This memo covers 11 crystals that contain hafnium. Their density, volume per atom and formation energy come from MACE-MPA-0 calculations run in MACE and are given in the table that follows. The mean atomic mass in the table is not a calculated result. It follows directly from the formula.

```
crystal                density (g/cm³)  volume per atom (Å³)  formation energy (eV/atom)  mean atomic mass (u)
Hf3O (R-3c)                       13.4                 17.11                     −1.4405                   138
BaSrHf2S6 (P-6m2)                  5.0                 25.61                     −1.7269                    77
Ba2HfNbO6 (Fm-3m)                  7.3                 14.66                     −3.1939                    64
ZrHfSi4 (Amm2)                     6.4                 16.40                     −0.6224                    64
Hf3SiO8 (Cmmm)                     8.4                 11.44                     −3.3773                    58
HfTiNb2C4 (C2/m)                   8.4                 11.40                     −0.7713                    58
HfGe2SnO6 (I4/m)                   6.9                 12.96                     −1.8820                    54
HfTi2N3 (C2/c)                     8.4                 10.38                     −1.7769                    53
ZrHf2TiO8 (P-4m2)                  7.7                 11.15                     −3.4440                    52
Sr3ZrHfTiO9 (Amm2)                 5.8                 13.79                     −3.3843                    48
Hf3Si2GeSn2O16 (Pmm2)              7.2                 11.08                     −2.6432                    48
```

In most rows, a larger volume per atom is paired with a higher mean atomic mass. Treat this as a tendency, not a rule. A counterexample: Sr3ZrHfTiO9 (volume per atom 13.79 Å³, mean atomic mass 48 u) and HfTiNb2C4 (volume per atom 11.40 Å³, mean atomic mass 58 u). The volume per atom of Sr3ZrHfTiO9 is larger, yet its mean atomic mass is lower. The largest volume per atom in the table belongs to BaSrHf2S6, and the smallest volume per atom belongs to HfTi2N3. Group the rows into the 4 crystals that contain titanium and the rest. The first group has a mean volume per atom of 11.68 Å³, the second a mean of 15.61 Å³.